### Computed Young's modulus and maximum zone-centre phonon frequency without LO shift, crystals of four elements

This table holds Young's modulus and maximum zone-centre phonon frequency without LO shift of 6 crystals of four elements, all worked out by calculation in SIESTA with revPBE+D3(BJ). These calculations say nothing about whether each crystal can be made. Some have only ever existed on paper.

\begin{tabular}{lrr}
\hline
crystal & Young's modulus (GPa) & max. phonon at Γ, no LO shift (cm⁻¹) \\
\hline
Ga3SbAsP (Imm2) & 102.66 & 343.8 \\
CaMgTeSe (R3m) & 84.12 & 277.1 \\
SrMgTeSe (R3m) & 72.37 & 251.3 \\
In3SbAsP (Imm2) & 62.77 & 297.5 \\
ZnCd2Te2Se (P3m1) & 33.17 & 237.0 \\
Cs2IBrO6 (Cm) & 30.41 & 730.5 \\
\hline
\end{tabular}

Ga3SbAsP has the highest Young's modulus in the table, at 102.66 GPa, and Cs2IBrO6 the lowest, at 30.41 GPa. No clear pattern links the maximum zone-centre phonon frequency without LO shift to the Young's modulus among these crystals.